Each of the 6 crystals that contain oxygen in the table was calculated with r2SCAN+D3(BJ) in GPAW 26.7.0, and the columns give the resulting effective hole mass and band gap. The crystal structures were relaxed beforehand with a different method, PBE.

| crystal | hole mass (mₑ) | band gap (eV) |
|---|---|---|
| GaP3O9 (Cc) | 3.720 | 5.5 |
| Li8H6BrClO6 (Pm) | 3.496 | 5.2 |
| Li4H3BrO3 (P2_1/m) | 2.905 | 5.1 |
| AlInO3 (R3c) | 2.699 | 2.9 |
| GaBiO3 (R-3c) | 1.020 | 2.8 |
| MgZn2CdO4 (Pm) | 0.691 | 1.1 |

Of all entries, GaP3O9 has the largest effective hole mass, 3.720 mₑ, and MgZn2CdO4 the smallest, 0.691 mₑ. Sorted by effective hole mass, the crystals stand in exactly the same order as sorted by band gap.